## Calculated band gap, density and mean nearest-neighbour distance for crystals that contain aluminium

Using VASP 6.6.1 with SCAN, we computed the band gap, density and mean nearest-neighbour distance of 16 crystals that contain aluminium. The results are listed in the table.

| crystal | band gap (eV) | density (g/cm³) | mean nearest-neighbour distance (Å) |
|---|---|---|---|
| AlPt (CsCl type) | 0.0 | 13.236 | 2.63 |
| TaAl2 (P6/mmm) | 0.0 | 8.208 | 2.64 |
| Al13Os4 (C2/m) | 0.0 | 7.197 | 2.54 |
| Sc3Al3Ga2Pt (P-62m) | 0.0 | 5.820 | 2.66 |
| AlIn (P4/mmm) | 0.0 | 5.639 | 3.05 |
| TiAl5Ir (P4/mmm) | 0.0 | 5.571 | 2.58 |
| AlGa2In3As6 (P31m) | 0.2 | 5.219 | 2.50 |
| Al3InO6 (R3) | 4.4 | 5.167 | 1.89 |
| TiAl5Rh (P4/mmm) | 0.0 | 4.288 | 2.57 |
| AlGa3SbP3 (R3m) | 0.0 | 4.211 | 2.39 |
| TiAl5Co (P4/mmm) | 0.0 | 3.842 | 2.51 |
| Al6Sb3As2P (P31m) | 0.7 | 3.838 | 2.48 |
| LiAlO2 (R-3m) | 7.5 | 3.447 | 1.95 |
| ScAl2N3 (P3m1) | 3.3 | 3.336 | 1.92 |
| Al2BN3 (P3m1) | 5.0 | 3.307 | 1.72 |
| CaAl2Si2 (P-3m1) | 0.0 | 2.381 | 2.61 |

AlIn had the largest mean nearest-neighbour distance of all the crystals, 3.05 Å, whereas the mean nearest-neighbour distance of Al2BN3 was the smallest, 1.72 Å. I found that a larger mean nearest-neighbour distance usually went together with a smaller band gap.

The trend was broken by AlGa2In3As6 and AlGa3SbP3: although the mean nearest-neighbour distance of AlGa2In3As6 (2.50 Å) was larger than that of AlGa3SbP3 (2.39 Å), its band gap (0.2 eV) was larger than that of AlGa3SbP3 (0.0 eV). LiAlO2 (1.95 Å) and ScAl2N3 (1.92 Å) were nearly matched in mean nearest-neighbour distance, but not in band gap, where LiAlO2 had 7.5 eV and ScAl2N3 had 3.3 eV.